The table lists the band gap, formation energy and mean nearest-neighbour distance of 10 crystals that contain sulfur, calculated with r2SCAN in VASP. Mean atomic masses need no calculation of the kind above. They are read off the chemical formula.

```
crystal     structure  band gap (eV)  mean atomic mass (u)  formation energy (eV/atom)  mean nearest-neighbour distance (Å)
PbSbS2       P6_3/mmc            0.0                    98                     -0.1089                                 2.76
Ge4Se3S        P4/mmm            0.0                    70                     -0.1334                                 2.75
CoS2             Pa-3            0.0                    41                     -0.4904                                 2.17
Ga3TlS4          I422            0.7                    68                     -0.6362                                 2.49
Cd8Te3Se4S       P3m1            0.8                   102                     -0.6680                                 2.66
Zn2Pb2Se3S         Pm            1.2                   102                     -0.6841                                 2.52
RbCuS2           Cmcm            1.1                    53                     -0.6889                                 2.49
ZrSn3S8          R-3m            1.0                    59                     -0.7713                                 2.58
V3Cu2TeS6       P-62m            0.0                    50                     -0.7855                                 2.33
ScCuS2          P-4m2            1.5                    43                     -1.3520                                 2.36
```

Compared pair by pair, the crystal whose mean nearest-neighbour distance is larger usually has the higher mean atomic mass too. Ge4Se3S and Zn2Pb2Se3S go against this tendency. Ge4Se3S has the larger mean nearest-neighbour distance (2.75 Å against 2.52 Å), yet its mean atomic mass is lower: 70 u against 102 u.